# Mean nearest-neighbour distance, work function and density of states near the Fermi level of films with (001) faces that contain gold

We calculate the mean nearest-neighbour distance, work function and density of states near the Fermi level of 11 films with (001) faces that contain gold with PBEsol in VASP 6.6.1 and collect the values in the table below.

| crystal | crystal structure | film | mean nearest-neighbour distance (Å) | work function (eV) | DOS within 0.2 eV of the Fermi level (states/eV per atom) |
|---|---|---|---|---|---|
| Ag2Au3(001) | – | 7 Å, Ag at the surface | 2.7982 | 4.26 | 0.27 |
| AuPd2(001) | Cmcm | 9.9 Å | 2.7493 | 5.37 | 1.26 |
| AlAu2(001) | – | 9 Å, Au at the surface | 2.7144 | 4.82 | 0.31 |
| Ni2Au5Pd3(001) | – | 12 Å, Ni at the surface | 2.6745 | 5.26 | 1.13 |
| Al3Au4Sn(001) | – | 12 Å, Sn at the surface | 2.5980 | 4.32 | 0.38 |
| Al3Au4Ge(001) | – | 12 Å, Ge at the surface | 2.5745 | 4.51 | 0.31 |
| Cu2Au3(001) | – | 7 Å, Cu at the surface | 2.5566 | 4.61 | 0.31 |
| Cu2Au(001) | – | 11 Å, Au at the surface | 2.5239 | 5.16 | 0.30 |
| AuO2(001) | – | 7 Å, Au at the surface | 2.0861 | 6.46 | 1.10 |
| Ag2AuO6(001) | – | 7 Å, Ag at the surface | 2.0739 | 6.58 | 1.47 |
| Cu2AuO6(001) | – | 7 Å, Cu at the surface | 1.9672 | 6.79 | 1.80 |

A larger work function tends to go with a higher density of states near the Fermi level. Cu2Au(001) and Al3Au4Sn(001) go against this tendency: Cu2Au(001) has the larger work function (5.16 eV against 4.32 eV), yet its density of states near the Fermi level is lower (0.30 states/eV per atom against 0.38 states/eV per atom). The density of states near the Fermi level peaks at 1.80 states/eV per atom for Cu2AuO6(001) and bottoms out at 0.27 states/eV per atom for Ag2Au3(001).